## Calculated bulk modulus, minimum direct gap and mean nearest-neighbour distance of crystals of space group P6_3/mmc

Listed below are 6 crystals of space group P6_3/mmc with their bulk modulus, minimum direct gap and mean nearest-neighbour distance. The values were calculated in SIESTA at the optB88-vdW level. The column of mean atomic mass was derived from the formulas alone.

```
crystal  bulk modulus (GPa)  minimum direct gap (eV)  mean nearest-neighbour distance (Å)  mean atomic mass (u)
NaNbSe2               66.89                    1.166                                2.729                 68.46
MoTe2                 34.26                    0.911                                2.767                117.05
WTe2                  56.40                    0.918                                2.769                146.35
NaNbO2               154.29                    1.611                                2.207                 36.97
GaP                   41.61                    0.750                                2.281                 50.35
WSe2                  52.56                    1.435                                2.574                113.93
```

The bulk modulus tended to follow the minimum direct gap. Crystals whose minimum direct gap was larger generally showed a higher bulk modulus. The tendency did not hold for MoTe2 and GaP. MoTe2 had a minimum direct gap of 0.911 eV and a bulk modulus of 34.26 GPa, while GaP had 0.750 eV and 41.61 GPa, so the larger minimum direct gap came with the lower bulk modulus. The bulk modulus ranged from 34.26 GPa for MoTe2 to 154.29 GPa for NaNbO2.